**Band gaps of crystals of space group Pm that contain iodine**

Calculations with r2SCAN, performed in VASP, provide the band gaps of the 8 crystals of space group Pm that contain iodine tabulated below. The crystal structures had been relaxed with PBEsol beforehand. Mean atomic masses are also listed. They follow from the formula of each crystal rather than from the calculations.

| crystal | mean atomic mass (u) | band gap (eV) |
|---|---|---|
| Li4H8I2BrClO4 | 23.45 | 4.80 |
| Ag3AuHg4Te4I4 | 146.31 | 1.16 |
| Cs2Mg2I3Br3 | 93.48 | 4.35 |
| Cs2Mg2I3Br2Cl | 89.04 | 4.38 |
| AgAu3Hg4Te4I4 | 157.45 | 0.69 |
| Sb4P3I3 | 96.07 | 0.00 |
| Ba2SrPbI2Cl2F4 | 80.85 | 4.38 |
| Cs2Ag4IBrCl4 | 87.16 | 2.60 |

The largest band gap in the table belongs to Li4H8I2BrClO4 (4.80 eV), whereas the smallest band gap is found for Sb4P3I3 (0.00 eV). The mean atomic mass and the band gap show a broad tendency to run in opposite directions. Crystals with a higher mean atomic mass mostly have a smaller band gap. Against this tendency, Ag3AuHg4Te4I4 has a higher mean atomic mass than Sb4P3I3 (146.31 u and 96.07 u) but a larger band gap (1.16 eV and 0.00 eV). Separating out the 4 crystals that contain chlorine gives a mean band gap of 4.04 eV for this subset and 1.55 eV for the others.